Films with (111) faces compared by mean nearest-neighbour distance and maximum atomic spin moment

The table lists 6 films with (111) faces with their mean nearest-neighbour distance and maximum atomic spin moment. We calculate all values with r2SCAN in the unnamed code.

```
crystal       crystal structure                    film  mean nearest-neighbour distance (Å)  max. spin moment of an atom (μB)
GdPt3(111)           Cu3Au type                   7.1 Å                                2.869                              7.05
LaGdPt6(111)                  –  9 Å, La at the surface                                2.845                              6.99
MnPt3(111)           Cu3Au type                   4.5 Å                                2.720                              4.27
CoPt3(111)           Cu3Au type                   4.4 Å                                2.641                              2.38
Co(111)                     fcc                   4.1 Å                                2.361                              2.01
MoO2(111)              fluorite                   8.5 Å                                2.103                              1.43
```

The mean nearest-neighbour distance ranges from 2.103 Å for MoO2(111) to 2.869 Å for GdPt3(111). Rank the crystals by mean nearest-neighbour distance. The ranking by maximum atomic spin moment is exactly the same.